Below are formation energy, density of states near the Fermi level and mean nearest-neighbour distance of 10 crystals of three elements. None of the values is measured. They were computed in VASP with r2SCAN. Unlike the other columns, the mean atomic mass is taken from the formula.

| crystal | structure | formation energy (eV/atom) | mean atomic mass (u) | DOS within 0.2 eV of the Fermi level (states/eV per atom) | mean nearest-neighbour distance (Å) |
|---|---|---|---|---|---|
| Ag3Au3Sn2 | R3m | −0.022 | 144.0 | 0.230 | 2.874 |
| La2BiN | P4/nmm | −1.534 | 125.2 | 0.080 | 2.629 |
| RbHgBr3 | cubic perovskite | −1.212 | 105.2 | 0.150 | 3.020 |
| In3Ni3Sn2 | Pm | −0.025 | 94.7 | 0.410 | 2.613 |
| LaNi2P2 | I4/mmm | −1.067 | 63.6 | 0.374 | 2.453 |
| Nb3Mo3C4 | P4mm | −0.352 | 61.5 | 0.459 | 2.104 |
| WMoO5 | I4mm | −1.986 | 51.4 | 0.381 | 1.870 |
| Si5Sn2C | P-42m | 0.398 | 48.7 | 0.185 | 2.202 |
| Al5NiCu | Cm | −0.221 | 36.7 | 0.317 | 2.526 |
| ZrSiC2 | Pmm2 | 0.375 | 35.8 | 0.359 | 1.843 |

RbHgBr3 has the largest mean nearest-neighbour distance in the table: 3.020 Å. ZrSiC2 has the smallest: 1.843 Å. The trend is positive. A larger mean nearest-neighbour distance usually comes with a higher mean atomic mass. Al5NiCu goes against this trend. Its mean nearest-neighbour distance is larger than that of Nb3Mo3C4, 2.526 Å against 2.104 Å. Yet its mean atomic mass is lower, 36.7 u against 61.5 u.